### Crystals of four elements: calculated density and mean nearest-neighbour distance

The following data cover 16 crystals of four elements. For each crystal they give the density and mean nearest-neighbour distance, calculated with MACE-MPA-0 in MACE.

| crystal | density (g/cm³) | mean nearest-neighbour distance (Å) |
|---|---|---|
| TiZnCu2S4 (Pmn2_1) | 3.9 | 2.319 |
| Sr3BAsO3 (P6_3/mmc) | 4.2 | 2.065 |
| Ba2CrSi2O8 (P4bm) | 4.3 | 1.802 |
| AlIn4As2P3 (R3m) | 4.6 | 2.540 |
| K2La2Ti3O10 (I4/mmm) | 4.8 | 2.083 |
| CsNaCd8P6 (Pmmm) | 4.9 | 2.814 |
| ZnBeTeSe (R3m) | 5.0 | 2.363 |
| Ga2In2Sb3P (Cm) | 5.2 | 2.603 |
| Sc2AlInN4 (Cmmm) | 5.3 | 2.184 |
| GaCd2AgO4 (Aem2) | 6.2 | 2.016 |
| Mn6InGeC2 (P4/mmm) | 7.4 | 2.113 |
| TaBi2SbO8 (Cmmm) | 8.0 | 2.062 |
| Hf2TiSnO8 (P-42m) | 8.2 | 1.992 |
| Zr2NiPtSi2 (P2_1/m) | 8.6 | 2.516 |
| TiTaZnSi (Fmmm) | 8.8 | 2.745 |
| InAg2AuPd (R3m) | 11.3 | 2.840 |

The mean nearest-neighbour distance varies without a clear dependence on the density.